## Computed minimum direct gaps of crystals of space group I-4

Calculations with GLLB-SC in GPAW supplied the minimum direct gaps of the 18 crystals of space group I-4 shown in the table. All structures had been relaxed with r2SCAN prior to the calculations reported here. Mean atomic masses in the table follow from the formulas and are not outputs of the calculations.

\begin{tabular}{lrr}
\hline
crystal & minimum direct gap (eV) & mean atomic mass (u) \\
\hline
AlAsO4 & 8.211 & 27.65 \\
ZrHfTiGeO8 & 5.797 & 43.18 \\
BeTeO4 & 5.792 & 33.43 \\
ZnAlGaS4 & 4.831 & 41.48 \\
CaGa2Se4 & 3.868 & 70.77 \\
Al2CdSe4 & 3.627 & 68.89 \\
SiSnSe4 & 2.962 & 77.11 \\
Al2CdTe4 & 2.848 & 96.68 \\
NaAuRe2O8 & 2.701 & 60.03 \\
Al4SbAs2P & 2.032 & 51.31 \\
In2CdSe4 & 1.996 & 93.99 \\
Ga2HgSe4 & 1.843 & 93.70 \\
InCuGeSe4 & 1.718 & 80.98 \\
Si9Ge & 1.691 & 32.54 \\
In2CdTe4 & 1.647 & 121.78 \\
Ga2HgTe4 & 1.311 & 121.49 \\
SiSnPb2P4 & 0.820 & 85.64 \\
SiSnPb2As4 & 0.731 & 107.61 \\
\hline
\end{tabular}

A higher mean atomic mass tends to go with a smaller minimum direct gap, although not in every case. One departure from the trend concerns CaGa2Se4 and Si9Ge. The mean atomic mass is 70.77 u for CaGa2Se4 and 32.54 u for Si9Ge, while the minimum direct gap is 3.868 eV and 1.691 eV respectively, so the minimum direct gap of CaGa2Se4 is larger. Another counterexample is Al2CdTe4, whose mean atomic mass is higher than that of InCuGeSe4 (96.68 u against 80.98 u), while its minimum direct gap, at 2.848 eV, is larger than the 1.718 eV of InCuGeSe4. A mean minimum direct gap of 5.625 eV applies to the 4 crystals that contain oxygen, while the rest average 2.280 eV.